### Survey of sheets that contain scandium: ionisation energy and effective hole mass

The table lists the ionisation energy and effective hole mass of 6 sheets that contain scandium, all calculated with PBEsol in VASP.

```
crystal    ionisation energy (eV)  hole mass (mₑ)
Sc2GeTe4                     5.30            0.26
ScSbTe3                      5.24            0.31
ScSbTe2Se                    5.09            0.38
ScSbSe3                      5.53            0.39
ScSbTeSe2                    5.66            0.39
ScSbS3                       6.05            0.46
```

The ionisation energy and the effective hole mass tend to rise together: a higher ionisation energy usually comes with a larger effective hole mass. The tendency does not hold for Sc2GeTe4 and ScSbTe2Se. The ionisation energy of Sc2GeTe4 is higher (5.30 eV against 5.09 eV), but its effective hole mass is smaller (0.26 mₑ against 0.38 mₑ).